## Calculated transverse speed of sound and bulk modulus for crystals of space group C2/m

Unnamed-code calculations at the PBEsol level provide the transverse speed of sound and bulk modulus listed here for 15 crystals of space group C2/m.

| crystal | transverse speed of sound (km/s) | bulk modulus (GPa) |
|---|---|---|
| Ti2CrN3 | 5.59 | 295.1 |
| Sc5GaN6 | 5.47 | 212.8 |
| Si3Ge | 4.33 | 87.6 |
| RuOs3P8 | 4.27 | 222.4 |
| TaWSi4 | 4.26 | 211.2 |
| Nb3WO8 | 3.96 | 266.8 |
| V2NiS4 | 3.78 | 120.0 |
| Sr4MnPdO6 | 3.27 | 107.1 |
| Ce3HfO8 | 3.25 | 206.7 |
| Na2HfZnO4 | 3.00 | 107.6 |
| W6Mo | 2.90 | 317.2 |
| Mg2Zn2SiGeS8 | 2.74 | 77.3 |
| CdPb5S6 | 1.94 | 60.6 |
| K2BiSbTe4 | 1.72 | 28.1 |
| PbSbS2Br | 1.66 | 32.2 |

Of all entries, W6Mo has the highest bulk modulus, at 317.2 GPa, and K2BiSbTe4 the lowest, at 28.1 GPa. In most cases, the crystals whose transverse speed of sound is higher also have a higher bulk modulus. Compared with W6Mo, Si3Ge has the higher transverse speed of sound (4.33 km/s against 2.90 km/s), yet its bulk modulus, at 87.6 GPa against 317.2 GPa, is lower. A mean bulk modulus of 265.1 GPa is found for the 3 crystals that contain tungsten, against 129.8 GPa for the others. A similar transverse speed of sound does not imply a similar bulk modulus: Si3Ge and TaWSi4 have 4.33 km/s and 4.26 km/s, but 87.6 GPa and 211.2 GPa.